Results for crystals that contain zinc: band gap and maximum zone-centre phonon frequency without LO shift

For 9 crystals that contain zinc I calculated the band gap and maximum zone-centre phonon frequency without LO shift with PBEsol, using VASP. The results are in the table.

```
crystal	band gap (eV)	max. phonon at Γ, no LO shift (cm⁻¹)
KZn2Ga (F-43m)	0.00	204
ScZn2Au (Heusler)	0.00	251
ZnGa2GeN4 (I-42m)	1.66	713
Zn2GaAgTe4 (I-42m)	0.72	205
MgZn5S6 (P3m1)	2.15	400
Mg3ZnO4 (P-6m2)	2.32	573
ZnPbS2 (P-4m2)	0.58	283
Ti2Zn (P6_3/mmc)	0.00	260
MgZn5O6 (R3)	1.09	536
```

Crystals with a higher maximum zone-centre phonon frequency without LO shift mostly had a larger band gap as well. One exception was Ti2Zn: its maximum zone-centre phonon frequency without LO shift was higher than that of Zn2GaAgTe4 (260 cm⁻¹ against 205 cm⁻¹), yet its band gap was smaller (0.00 eV against 0.72 eV).

PBEsol usually gives band gaps below those found in measurements.